## Summary of formation energy and volume per atom for crystals that contain tantalum

Using VASP with SCAN, we calculated the formation energy and volume per atom of 8 crystals that contain tantalum. The table summarizes the values.

```
crystal                    formation energy (eV/atom)  volume per atom (Å³)
TaAs (P-62m)                                     0.08                 19.53
TaNbTe8 (P422)                                  -0.29                 29.70
TaNbC (P-3m1)                                   -0.58                 13.90
HfTaSi (P4/nmm)                                 -0.65                 17.41
TaHgO3 (cubic perovskite)                       -2.02                 12.77
TaVO5 (Pmn2_1)                                  -2.78                 12.88
LiTaO3 (R3c)                                    -2.97                 10.46
BaTaO3 (cubic perovskite)                       -3.13                 13.72
```

In most cases, a larger volume per atom goes together with a higher formation energy. Comparing BaTaO3 with TaHgO3 shows an exception. The volume per atom of BaTaO3 is larger (13.72 Å³ against 12.77 Å³), while its formation energy is lower (-3.13 eV/atom against -2.02 eV/atom). Although TaNbC and BaTaO3 share almost the same volume per atom (13.90 Å³ against 13.72 Å³), the formation energy of TaNbC is -0.58 eV/atom and that of BaTaO3 is -3.13 eV/atom.